Using PBEsol in VASP, the work function, surface energy and density of states near the Fermi level were calculated for 9 films with (11-20) faces that contain ruthenium, and these values make up the table below.

| crystal | crystal structure | film | work function (eV) | surface energy (J/m²) | DOS within 0.2 eV of the Fermi level (states/eV per atom) |
|---|---|---|---|---|---|
| RhRu(11-20) | WC type | 4.0 Å | 4.7 | 3.29 | 2.234 |
| RuW(11-20) | R-3m | 8.3 Å | 4.3 | 3.04 | 0.941 |
| CoNiRu(11-20) | P3m1 | 6.4 Å | 4.6 | 2.77 | 1.455 |
| PtRu(11-20) | WC type | 5.5 Å | 5.0 | 2.76 | 1.658 |
| TiTaAl2Ru4(11-20) | R-3m | 10.7 Å | 4.7 | 2.73 | 0.420 |
| TiNbAl2Ru4(11-20) | R-3m | 4.3 Å | 4.7 | 2.65 | 0.898 |
| CoCu2Ru(11-20) | P3m1 | 6.4 Å | 4.5 | 2.43 | 0.968 |
| RuMoN2(11-20) | P6_3/mmc | 7.1 Å | 4.6 | 2.03 | 0.579 |
| ZrHfRu2Sb2(11-20) | R3m | 8.8 Å | 4.1 | 1.59 | 0.841 |

At 2.234 states/eV per atom, the density of states near the Fermi level of RhRu(11-20) is the highest in the table, whereas TiTaAl2Ru4(11-20) has the lowest density of states near the Fermi level, with 0.420 states/eV per atom. In most cases, the crystals with a higher surface energy are also the ones whose density of states near the Fermi level is higher, so the two properties tend to rise together. An example that breaks the trend is RuW(11-20), whose surface energy of 3.04 J/m² is higher than the 2.76 J/m² of PtRu(11-20), but whose density of states near the Fermi level of 0.941 states/eV per atom is lower than the 1.658 states/eV per atom of PtRu(11-20). With a surface energy of 2.77 J/m², CoNiRu(11-20) is very close to TiTaAl2Ru4(11-20) at 2.73 J/m², yet the density of states near the Fermi level of CoNiRu(11-20) is 1.455 states/eV per atom compared with 0.420 states/eV per atom for TiTaAl2Ru4(11-20).